Here we compare 11 crystals that contain platinum in terms of their density and mean nearest-neighbour distance. The values were computed with PW91, using GPAW.

| crystal | structure | density (g/cm³) | mean nearest-neighbour distance (Å) |
|---|---|---|---|
| NiPtRuSi6 | P3m1 | 6.4 | 2.406 |
| Al3Pt2 | P-3m1 | 9.6 | 2.532 |
| Ga3Pt2 | P-3m1 | 11.7 | 2.559 |
| AlPt | CsCl type | 12.4 | 2.680 |
| Al2PtRh | P4/mmm | 10.3 | 2.637 |
| PdPtSi | half-Heusler | 11.6 | 2.487 |
| AlNiPt | I4mm | 11.7 | 2.503 |
| In3Pt2 | P-3m1 | 11.8 | 2.757 |
| Hg2Pt | antifluorite | 14.3 | 2.823 |
| Ag3Pt | Cu3Au type | 12.6 | 2.891 |
| Pt2Ge | P6_3/mmc | 16.0 | 2.596 |

As a rule, crystals with a higher density also tend to have a larger mean nearest-neighbour distance, though the tendency is not strict. One exception is Pt2Ge: its density of 16.0 g/cm³ is higher than that of In3Pt2 (11.8 g/cm³), but its mean nearest-neighbour distance, 2.596 Å, is smaller than the 2.757 Å of In3Pt2. The density is highest for Pt2Ge (16.0 g/cm³) and lowest for NiPtRuSi6 (6.4 g/cm³). The calculated densities are likely slightly too low, because PW91 usually gives volumes slightly larger than measured.